### Oxygen vacancies: outward shift of the neighbours and gap between filled and empty levels

The table below lists the outward shift of the neighbours and gap between filled and empty levels of 11 oxygen vacancies, all calculated with PBEsol in VASP.

```
crystal    crystal structure                                                                                      defect  mean outward shift of neighbours (Å)  gap between filled and empty levels (eV)
Ca3P2O8                 R-3m                                                   O vacancy (2-fold site), cell of 51 atoms                                -0.232                                     4.181
Al2SiO5                  P-1                                                  O vacancy (site 3 of 10), cell of 31 atoms                                -0.206                                     4.031
SiGeO4                  Cmmm  O vacancy (next to 1 Ge and 2 Si), +2% biaxial strain in the (001) plane, cell of 23 atoms                                -0.184                                     3.009
MgZn2O3                 Imm2            O vacancy (site 1 of 3), +1% biaxial strain in the (100) plane, cell of 29 atoms                                -0.205                                     2.189
Mg3ZnO4                 R-3m                                         O vacancy (next to 3 Mg and 3 Zn), cell of 31 atoms                                -0.040                                     2.046
Li2MnSiO4              I-42m                                                   O vacancy (site 2 of 2), cell of 31 atoms                                -0.140                                     1.402
GaInO3                   R32                                         O vacancy (next to 2 Ga and 2 In), cell of 39 atoms                                -0.083                                     1.372
GeO2                P4_2/mnm                        O vacancy, −0.5% biaxial strain in the (001) plane, cell of 23 atoms                                -0.057                                     1.338
LiNbO2              P6_3/mmc                                                                 O vacancy, cell of 31 atoms                                 0.028                                     1.149
MgZn4CdO6               Pmm2                                         O vacancy (next to 1 Mg and 3 Zn), cell of 23 atoms                                -0.109                                     0.759
Sc2TaNbO8                 P2                                                   O vacancy (site 4 of 4), cell of 23 atoms                                 0.015                                     0.640
```

In the outward shift of the neighbours column the two ends are the O vacancy in LiNbO2 and the O vacancy in Ca3P2O8: the O vacancy in LiNbO2 has the largest outward shift of the neighbours with 0.028 Å, and the O vacancy in Ca3P2O8 the smallest outward shift of the neighbours with -0.232 Å. Most crystals with a larger gap between filled and empty levels show a smaller outward shift of the neighbours, but this holds as a tendency rather than a rule. The tendency does not hold for the O vacancy in Mg3ZnO4 and the O vacancy in MgZn4CdO6. The gap between filled and empty levels of the O vacancy in Mg3ZnO4 is larger, 2.046 eV compared with 0.759 eV, but its outward shift of the neighbours, -0.040 Å, is larger than that of the O vacancy in MgZn4CdO6, -0.109 Å.